Results for crystals of three elements, longitudinal speed of sound, minimum optical phonon frequency, mean nearest-neighbour distance and Debye temperature

For 9 crystals of three elements, I calculated longitudinal speed of sound, minimum optical phonon frequency, mean nearest-neighbour distance and Debye temperature with PET-OMAD-S in UPET, and the table collects them.

```
crystal   structure  longitudinal speed of sound (km/s)  min. optical phonon at Γ (cm⁻¹)  mean nearest-neighbour distance (Å)  elastic Debye temperature (K)
NbV3C4        Pm-3m                               9.020                            157.9                               2.1105                         807.67
HfAlCu2     Heusler                               4.461                            132.2                               2.6577                         290.17
TiNbRu6      P4/mmm                               6.050                            121.2                               2.6889                         427.21
LiTa2Mo     Heusler                               4.443                            115.7                               2.7323                         284.56
YRu2Ge2      I4/mmm                               5.015                            108.0                               2.5722                         334.05
Al5AsP4        Imm2                               7.115                             83.8                               2.3755                         473.67
InSbS2         R-3m                               3.735                             57.7                               2.8290                         210.84
Zn7Te6Se       R-3m                               3.704                            −48.7                               2.7845                         224.28
GaInS3         C2/m                               4.627                            −63.4                               2.3362                         283.34
```

In general, a higher longitudinal speed of sound comes with a higher Debye temperature in this table. Not every crystal follows the trend. For InSbS2 the longitudinal speed of sound is 3.735 km/s, higher than the 3.704 km/s of Zn7Te6Se, and still its Debye temperature (210.84 K) is lower than that of Zn7Te6Se (224.28 K). One thing to check in the table is the sign of the phonon frequencies. A negative frequency here is really an imaginary one, which indicates that the structure is not stable in this form.